Calculated effective hole mass, density and mean nearest-neighbour distance of crystals of space group Pmn2_1

The table below lists the effective hole mass, density and mean nearest-neighbour distance of 11 crystals of space group Pmn2_1, all calculated with PBEsol in SIESTA.

```
crystal    hole mass (mₑ)  density (g/cm³)  mean nearest-neighbour distance (Å)
AlInSe2               0.3             5.17                               2.5258
Mg2GaAgS4             0.9             3.31                               2.3631
GaAgHg2S4             0.2             6.21                               2.3955
Li3PS4                1.4             1.91                               2.1893
TaNbO5                2.2             6.07                               1.8877
GaCd2AgS4             0.4             4.74                               2.3856
WSnO5                 2.5             6.36                               1.8954
Au3PS4                0.7             7.51                               2.2128
AlInS2                0.4             4.05                               2.3859
HfWO5                 2.9             7.44                               1.8910
GaInSe2               0.4             5.91                               2.5466
```

The effective hole mass ranges from 0.2 mₑ for GaAgHg2S4 up to 2.9 mₑ for HfWO5. On the whole, the effective hole mass goes down as the mean nearest-neighbour distance goes up. Expect some exceptions. For GaInSe2 and GaAgHg2S4 the rule breaks down. The mean nearest-neighbour distance is 2.5466 Å for GaInSe2 and 2.3955 Å for GaAgHg2S4, while the effective hole mass is 0.4 mₑ for GaInSe2 and 0.2 mₑ for GaAgHg2S4, so the effective hole mass of GaInSe2 is larger. For the 3 entries that contain oxygen, the mean effective hole mass comes to 2.5 mₑ. For all other entries it is 0.6 mₑ.

These results do not show whether all the crystals here can be made. Some of them exist only on paper.